### Computed band gaps in crystals that contain selenium

The table below lists the band gaps of 6 crystals that contain selenium, which I calculated with M08-HX in VASP. The geometries used here come from an earlier relaxation with r2SCAN, which is a different method. The mean atomic mass in the table is not a result of the calculations. It follows directly from the formula.

```
crystal    structure  mean atomic mass (u)  band gap (eV)
Hg4Te2SeS       P3m1                   146           1.84
Cd4Te2SeS       P3m1                   102           3.17
Cd4TeSe2S         Pm                    96           3.54
Cd2SeS          P3m1                    84           3.91
Zn4Te2SeS       P3m1                    78           3.95
CuSeCN        P6_3mc                    42           5.11
```

If we sort the table by band gap, Hg4Te2SeS comes at one end with 1.84 eV and CuSeCN at the other with 5.11 eV. In this table the order by band gap is the order by mean atomic mass turned upside down. Consider Zn4Te2SeS 3.95 eV, Cd4Te2SeS 3.17 eV, Hg4Te2SeS 1.84 eV. Each step replaces an element by the next one down the same group, and each step lowers the band gap.

Whether all of these crystals can actually be made is not something these calculations reveal, and some are known only on paper.